# Computed values for crystals that contain tantalum: densities of states at the Fermi level

For 9 crystals that contain tantalum we have calculated the densities of states at the Fermi level with PBE, using VASP, and the results are collected in the following table. The geometry of each crystal comes from an earlier relaxation with PBEsol, which is a different method from the one used here. The mean atomic mass in the table is not a result of the calculations. It follows directly from the formula.

```
crystal,structure,DOS at the Fermi level (states/eV per atom),mean atomic mass (u)
TaSiC2,P6_3mc,0.35,58.26
TaCrC2,R-3m,0.44,64.24
TaMoC2,R-3m,0.43,75.23
Ta4C3N,Fmm2,0.62,96.73
TaWC2,R-3m,0.37,97.20
Ta3Co3SiGe2,P-6,0.72,99.22
Ta3Ru3SiGe2,P-6,0.71,113.27
TiTa,P3m1,1.49,114.41
Ta3Pt3SiGe2,P-6,0.61,144.60
```

As a broad tendency, the crystals with the higher density of states at the Fermi level are also those with the higher mean atomic mass, but the tendency admits exceptions. Ta3Co3SiGe2 is an exception: its density of states at the Fermi level is higher than that of Ta3Pt3SiGe2 (0.72 states/eV per atom against 0.61 states/eV per atom), yet its mean atomic mass is lower, 99.22 u against 144.60 u.